For 10 crystals that contain selenium, the elastic constant C33 and minimum optical phonon frequency were calculated with Stillinger-Weber using LAMMPS 22 Jul 2025. The results are collected in the following table.

| crystal | C33 (GPa) | min. optical phonon at Γ (cm⁻¹) |
|---|---|---|
| ZnCdSe2 (P3m1) | 95.79 | 74 |
| Zn4TeSe3 (R3m) | 104.21 | 49 |
| Zn3Cd2Se4S (R3m) | 107.79 | 41 |
| Zn5Te2Se3 (R3m) | 111.47 | 39 |
| Zn2CdHgSe4 (R3m) | 91.34 | 38 |
| Cd5HgSe3S3 (P3m1) | 108.72 | 34 |
| Cd7Se3S4 (R3m) | 113.11 | 34 |
| Zn6Hg2SeS7 (P3m1) | 130.04 | 25 |
| ZnCd7Se8 (P3m1) | 98.81 | 25 |
| Hg7Se2S5 (R3m) | 99.15 | 22 |

The highest minimum optical phonon frequency in the table belongs to ZnCdSe2, at 74 cm⁻¹. The lowest belongs to Hg7Se2S5, at 22 cm⁻¹. Within this set, the elastic constant C33 shows no evident dependence on the minimum optical phonon frequency. For the 4 entries that contain mercury, the minimum optical phonon frequency averages 30 cm⁻¹. The remaining entries average 44 cm⁻¹.